Computed volume per atom and longitudinal speed of sound of crystals of four elements

The table lists the volume per atom and longitudinal speed of sound of 8 crystals of four elements, which we calculate with SevenNet-0 in SevenNet 0.13.0.

```
crystal    structure  volume per atom (Å³)  longitudinal speed of sound (km/s)
ThNaCuS3        Cmcm                 22.94                                3.24
Ba2CoCuO6      P-3m1                 13.99                                4.07
PtIrWMo         Pmm2                 15.39                                4.72
NiPtIrRu        Pmmm                 13.81                                4.79
AlCuW2O8          P2                 10.90                                5.42
La2AlRuO6        R-3                 12.02                                5.75
TiNbWN3         P3m1                 10.39                                6.25
SiGeSn2O8         Pm                 10.69                                7.61
```

The longitudinal speed of sound is highest for SiGeSn2O8, at 7.61 km/s, and lowest for ThNaCuS3, at 3.24 km/s. Sorting by volume per atom, we find that the longitudinal speed of sound mostly falls as the volume per atom rises. A case that does not fit is the comparison of PtIrWMo (volume per atom 15.39 Å³, longitudinal speed of sound 4.72 km/s) with Ba2CoCuO6 (volume per atom 13.99 Å³, longitudinal speed of sound 4.07 km/s), where the larger volume per atom is accompanied by a higher longitudinal speed of sound. For the 3 crystals that contain copper, the mean longitudinal speed of sound is 4.24 km/s, compared with 5.82 km/s for the rest.